Films that contain oxygen: band gap, ionisation energy and electron affinity

Calculations with revPBE, run in SIESTA, supplied the band gap, ionisation energy and electron affinity of the 12 films that contain oxygen collected in the table below. The structures themselves were not optimized in this step but had already been relaxed with PBE.

```
crystal,crystal structure,film,band gap (eV),ionisation energy (eV),electron affinity (eV)
LaSO(110),Cmce,10.9 Å,1.892,3.3,1.458
Al2O3(0001),R-3c,6.6 Å,5.034,6.9,1.835
Cs2CuAgO2(010),C2/m,5.9 Å,1.406,1.7,0.324
SiGeN2O(100),P2_1,19.3 Å,3.009,6.6,3.609
YVO4(001),I4_1/a,8.5 Å,2.657,7.0,4.352
TaVO5(100),Pmn2_1,7.5 Å,1.959,6.5,4.540
TiSiO4(110),I4_1md,6.6 Å,2.043,7.4,5.363
LiTaO3(11-20),R3c,10.4 Å,3.466,6.4,2.901
AlGaO3(100),C2/m,5.2 Å,2.278,6.6,4.318
Ta2O5(010),Pmmn,13.1 Å,0.992,5.3,4.321
ZrO2(100),Pca2_1,10.6 Å,3.754,6.7,2.937
SiGeO4(100),Cmmm,9.2 Å,2.245,7.6,5.345
```

There is a general trend linking the two properties. Crystals whose ionisation energy is higher mostly have an electron affinity that is larger too. Not every crystal follows suit. Although Al2O3(0001) exceeds Ta2O5(010) in ionisation energy, with 6.9 eV against 5.3 eV, its electron affinity of 1.835 eV is smaller than that of Ta2O5(010), which is 4.321 eV.